We calculated the shear modulus and density of 6 crystals of space group P3m1. The method was PBEsol, and the runs were done in the unnamed plane-wave code.

| crystal | shear modulus (GPa) | density (g/cm³) |
|---|---|---|
| Al2CuAu | 25.9 | 8.6 |
| In2BP3 | 31.5 | 4.5 |
| NbAlC2 | 70.7 | 4.9 |
| GaB2P3 | 87.9 | 3.6 |
| AlNiRu | 94.6 | 8.2 |
| Zr3HfAl2C2 | 100.2 | 6.5 |

The shear modulus and the density do not track each other here. Knowing one tells you little about the other. Al2CuAu has the highest density here, 8.6 g/cm³. GaB2P3 has the lowest, 3.6 g/cm³.